### Band gap and ionisation energy for sheets that contain hafnium

This table lists band gap and ionisation energy for 13 sheets that contain hafnium. All values were calculated with HSE06 in VASP. The structures used here come from an earlier relaxation with PBEsol.

```
crystal       band gap (eV)  ionisation energy (eV)
HfS3                    1.9                     6.5
ZrHf2PtS8               1.7                     6.8
Hf2Pt2Se3S5             1.7                     6.2
ZrHfO4                  6.2                     9.0
Zr2HfSnO8               4.4                     9.1
Zr2HfSeS5               1.8                     6.7
HfPtSe4                 1.3                     5.6
ZrHfSn2N4Cl4            2.6                     7.8
HfO2                    6.6                     9.1
HfPtSe2S2               1.2                     5.9
HfPtS4                  2.1                     6.6
Zr2Hf2Se5S3             1.3                     6.2
Zr2HfSe6                1.1                     6.0
```

A larger band gap tends to go with a higher ionisation energy. Compare HfS3 with ZrHf2PtS8. The band gap of HfS3, 1.9 eV, is larger than the 1.7 eV of ZrHf2PtS8. The ionisation energy of HfS3, 6.5 eV, is lower than the 6.8 eV of ZrHf2PtS8. This goes against the tendency.

HfPtSe4 and Zr2HfSe6 are a further exception. HfPtSe4 has the larger band gap, at 1.3 eV against 1.1 eV. Its ionisation energy is still lower, at 5.6 eV against 6.0 eV. The 3 crystals that contain oxygen have a mean ionisation energy of 9.1 eV. The others have a mean of 6.4 eV.